**Density of states near the Fermi level and distance to the site's neighbours for a set of point defects in crystals that contain germanium**

For 10 point defects in crystals that contain germanium, the table gives the density of states near the Fermi level and distance to the site's neighbours. The calculations used PBE as implemented in GPAW 26.7.0.

```
crystal     crystal structure                      defect  DOS within 0.4 eV of the Fermi level (states/eV per atom)  mean distance to neighbours (Å)
PdIrGe                 P4/nmm  Pb-doped, cell of 24 atoms                                                       0.70                            2.718
Ge                      Pm-3m  Sn-doped, cell of 32 atoms                                                       0.48                            2.837
NiPdGe                 P4/nmm                      25% Fe                                                       0.46                            2.839
MoSiGe                   I4mm                      20% Cu                                                       0.43                            2.656
Li2CdSiGe2                R3m  Zn-doped, cell of 24 atoms                                                       0.24                            2.954
CaBe2Ge2               P4/nmm  Ni-doped, cell of 30 atoms                                                       0.23                            2.414
SiGe5C2                 P-42m  In-doped, cell of 32 atoms                                                       0.21                            2.525
SiGePbC                   R3m                       25% P                                                       0.19                            2.237
Si4GeC3                 P-43m   B-doped, cell of 32 atoms                                                       0.18                            2.073
Ge7C                    P-43m   N-doped, cell of 32 atoms                                                       0.16                            2.166
```

Zn-doped Li2CdSiGe2 has the largest distance to the site's neighbours, at 2.954 Å, and B-doped Si4GeC3 the smallest, at 2.073 Å. The density of states near the Fermi level tends to be higher in crystals whose distance to the site's neighbours is larger. The tendency does not hold for Zn-doped Li2CdSiGe2 and Pb-doped PdIrGe. Although the distance to the site's neighbours of Zn-doped Li2CdSiGe2 is larger (2.954 Å against 2.718 Å), its density of states near the Fermi level is lower (0.24 states/eV per atom against 0.70 states/eV per atom).